**A table of gap between filled and empty levels, outward shift of the neighbours and maximum shift of a host atom for point defects in crystals that contain oxygen**

For 11 point defects in crystals that contain oxygen, the gap between filled and empty levels, outward shift of the neighbours and maximum shift of a host atom were calculated with PBEsol. The calculations were done in VASP 6.6.1. The table shows the results.

```
crystal    crystal structure                                                                        defect  gap between filled and empty levels (eV)  mean outward shift of neighbours (Å)  max. shift of a host atom (Å)
ZrHfO4                  C2/m                                                  Hf vacancy, cell of 35 atoms                                       0.0                                 0.228                           0.42
Lu2TaNbO8                 P2                                    Lu vacancy (site 1 of 2), cell of 23 atoms                                       0.0                                 0.170                           0.34
Ga2O3                   R-3c                                                  Ga vacancy, cell of 39 atoms                                       0.0                                 0.159                           0.26
Y2O3                  P6/mmm                                                   Y vacancy, cell of 29 atoms                                       0.0                                 0.143                           0.27
TiSiO4                 F-43m                                                  Ti vacancy, cell of 23 atoms                                       0.2                                 0.131                           0.73
LiNO3                   R-3c                                                  Li vacancy, cell of 39 atoms                                       0.0                                 0.103                           0.12
Mg4ZnO5                 C2/m                                    O vacancy (next to 6 Mg), cell of 29 atoms                                       2.1                                 0.017                           0.02
SrLaGaO4                Imm2  Ga-on-Sr antisite, −1.5% biaxial strain in the (100) plane, cell of 35 atoms                                       0.5                                 0.002                           0.34
Ta3NbO10                  Pm                             Nb-on-Ta antisite (site 3 of 3), cell of 28 atoms                                       1.7                                 0.001                           0.03
MgZn3O4                Pm-3m                                    O vacancy (next to 6 Zn), cell of 31 atoms                                       1.6                                -0.082                           0.08
NaNO3                   R-3c                                                   N vacancy, cell of 39 atoms                                       1.1                                -0.362                           1.06
```

The gap between filled and empty levels and the outward shift of the neighbours seem to move in opposite directions. There may be exceptions to this. The trend does not hold for the O vacancy in Mg4ZnO5 and the N vacancy in NaNO3. The O vacancy in Mg4ZnO5 has a gap between filled and empty levels of 2.1 eV, while the N vacancy in NaNO3 has 1.1 eV. However, the O vacancy in Mg4ZnO5 has an outward shift of the neighbours of 0.017 Å, which is larger than the -0.362 Å of the N vacancy in NaNO3.